**Outward shift of the neighbours and maximum atomic spin moment of point defects in crystals that contain nickel**

This table records the outward shift of the neighbours and maximum atomic spin moment obtained for 13 point defects in crystals that contain nickel. All values were calculated with PBE in the unnamed plane-wave code.

<table>
<tr><th>crystal</th><th>crystal structure</th><th>defect</th><th>mean outward shift of neighbours (Å)</th><th>max. spin moment of an atom (μB)</th></tr>
<tr><td>MnCoNi6</td><td>P4/mmm</td><td>Co vacancy, cell of 31 atoms</td><td>-0.013</td><td>3.267</td></tr>
<tr><td>FeNiPt</td><td>Cm</td><td>Ni vacancy (next to 3 Fe, 3 Ni and 6 Pt), cell of 35 atoms</td><td>-0.020</td><td>2.973</td></tr>
<tr><td>FeCoNiPt</td><td>P4/mmm</td><td>Co vacancy, cell of 31 atoms</td><td>-0.021</td><td>2.964</td></tr>
<tr><td>Fe5CoNi2Pd2</td><td>P2/m</td><td>Ni-on-Pd antisite, cell of 30 atoms</td><td>-0.047</td><td>2.872</td></tr>
<tr><td>Fe7Co6Ni</td><td>P2/m</td><td>Co-on-Fe antisite (site 3 of 4), cell of 28 atoms</td><td>0.032</td><td>2.825</td></tr>
<tr><td>MnNi6Se8</td><td>Fm-3m</td><td>Se vacancy (6-fold site), cell of 29 atoms</td><td>0.049</td><td>2.809</td></tr>
<tr><td>Ba4FeNiO8</td><td>Pc</td><td>O vacancy (site 4 of 8), cell of 27 atoms</td><td>0.362</td><td>2.518</td></tr>
<tr><td>NiAgO2</td><td>R-3m</td><td>Ag vacancy, cell of 27 atoms</td><td>0.087</td><td>1.066</td></tr>
<tr><td>NiPt3</td><td>Cu3Au type</td><td>Pt-on-Ni antisite, cell of 32 atoms</td><td>0.036</td><td>0.902</td></tr>
<tr><td>HfCoNiSi2</td><td>I-4m2</td><td>Ni-on-Co antisite, cell of 25 atoms</td><td>0.013</td><td>0.508</td></tr>
<tr><td>V3Co2NiSi3</td><td>P3m1</td><td>Si vacancy (next to 1 Co and 3 Ni), cell of 35 atoms</td><td>0.045</td><td>0.435</td></tr>
<tr><td>NiAu</td><td>R-3m</td><td>Au-on-Ni antisite, cell of 32 atoms</td><td>0.066</td><td>0.423</td></tr>
<tr><td>YNi5</td><td>P6/mmm</td><td>Y-on-Ni antisite (6-fold site), cell of 36 atoms</td><td>0.142</td><td>0.289</td></tr>
</table>

As a tendency, the maximum atomic spin moment was smaller for crystals with a larger outward shift of the neighbours. Against this tendency, the maximum atomic spin moment of the Se vacancy in MnNi6Se8 (2.809 μB) was larger than that of the Ni-on-Co antisite in HfCoNiSi2 (0.508 μB), even though its outward shift of the neighbours was larger (0.049 Å against 0.013 Å). The O vacancy in Ba4FeNiO8 had the largest outward shift of the neighbours in the table (0.362 Å), and the Ni-on-Pd antisite in Fe5CoNi2Pd2 had the smallest outward shift of the neighbours (-0.047 Å).